## Computed elastic constant C11 and mean nearest-neighbour distance of crystals of space group P6_3mc

For 9 crystals of space group P6_3mc, elastic constant C11 and mean nearest-neighbour distance were calculated with PBEsol in VASP 6.6.1. The table sums up what came out.

```
crystal   C11 (GPa)  mean nearest-neighbour distance (Å)
AlGaCO          322                                1.930
SiSnC2          334                                1.954
AlIn2N3         238                                2.017
Ga4SbN3         151                                2.062
Zn2CdS3         104                                2.351
Ga4SbP3         139                                2.394
Ga4SbAs3        119                                2.478
MgAuAs          108                                2.687
LiTlGe           74                                2.775
```

For elastic constant C11, the range runs from 74 GPa for LiTlGe up to 334 GPa for SiSnC2. In most cases a higher elastic constant C11 goes along with a smaller mean nearest-neighbour distance. The trend breaks for Ga4SbAs3 and Zn2CdS3. With 119 GPa against 104 GPa, the elastic constant C11 of Ga4SbAs3 is higher, while its mean nearest-neighbour distance of 2.478 Å is larger than the 2.351 Å of Zn2CdS3. The elastic constant C11 drops steadily through Ga4SbN3 151 GPa, Ga4SbP3 139 GPa, Ga4SbAs3 119 GPa, as one element moves down its group.